The maximum gap near the Fermi level and maximum atomic spin moment of point defects in crystals that contain oxygen

Here are 7 point defects in crystals that contain oxygen, each with its maximum gap near the Fermi level and maximum atomic spin moment as calculated by r2SCAN0. The calculations were run in VASP. These calculations start from structures that had already been relaxed, using PBE rather than the method applied here.

```
crystal    crystal structure                                                                  defect  max. gap near the Fermi level (eV)  max. spin moment of an atom (μB)
Zr3HfO8                 Amm2                                              Ta-doped, cell of 24 atoms                                 4.0                              0.74
SiGeO4                  Cmmm                                            Si vacancy, cell of 23 atoms                                 2.7                              0.61
Si3GeO8                 Cmmm                              Si vacancy (site 1 of 2), cell of 23 atoms                                 3.5                              0.70
Sr2CaO3                P-3m1  Ca vacancy, −2.4% biaxial strain in the (0001) plane, cell of 23 atoms                                 4.4                              0.27
Mg5ZnO6                 C2/m                              Mg vacancy (site 2 of 3), cell of 35 atoms                                 4.4                              0.48
Al3GaO6                   R3                                                                8.33% Sn                                 4.3                              0.37
AlGaIn2O6              P-6m2                                              Hg-doped, cell of 30 atoms                                 2.5                              0.13
```

Knowing the maximum gap near the Fermi level of a crystal here tells us little about its maximum atomic spin moment.